### Crystals that contain oxygen: calculated Poisson's ratio, Debye temperature, longitudinal speed of sound and band gap

We calculate the Poisson's ratio, Debye temperature, longitudinal speed of sound and band gap of 6 crystals that contain oxygen with PBE in VASP, and the table below gives the results.

| crystal | Poisson's ratio | elastic Debye temperature (K) | longitudinal speed of sound (km/s) | band gap (eV) |
|---|---|---|---|---|
| SnSiO4 (F-43m) | 0.400 | 350.38 | 7.228 | 2.768 |
| LiAgO (P4/mmm) | 0.311 | 343.98 | 4.556 | 0.000 |
| Li6CdO4 (P4_2/nmc) | 0.322 | 482.25 | 6.098 | 2.757 |
| TiSiO4 (Pmma) | 0.391 | 460.43 | 8.899 | 3.285 |
| Ti2N2O (I4/mmm) | 0.380 | 509.44 | 8.370 | 0.630 |
| HfAl2SnO6 (P4/mmm) | 0.248 | 613.88 | 6.977 | 1.669 |

LiAgO gives the smallest band gap we find in this table, 0.000 eV, while TiSiO4 gives the largest band gap, 3.285 eV. The Poisson's ratio tends to rise with the band gap: where the band gap is larger, the Poisson's ratio is mostly higher too. Li6CdO4 and Ti2N2O go against this tendency: Li6CdO4 has the larger band gap (2.757 eV against 0.630 eV), yet its Poisson's ratio is lower, 0.322 against 0.380.